Volume per atom and density for crystals with the rock-salt structure

Calculated volume per atom and density of 6 crystals with the rock-salt structure are given below. Method: PBE+D2. Program: Quantum ESPRESSO. Unlike the other values, the mean atomic mass is not computed. It is derived from the formula.

```
crystal  volume per atom (Å³)  mean atomic mass (u)  density (g/cm³)
CuI                      22.3                    95             7.08
CdS                      19.5                    72             6.15
ZrN                      12.1                    53             7.22
MgSe                     20.4                    52             4.20
AlN                       8.3                    20             4.11
MgO                       9.3                    20             3.61
```

In most cases, the larger the volume per atom, the higher the mean atomic mass. One exception: MgSe, with volume per atom 20.4 Å³, has a mean atomic mass of 52 u, while CdS, with volume per atom 19.5 Å³, has 72 u. So MgSe has the larger volume per atom but its mean atomic mass is lower.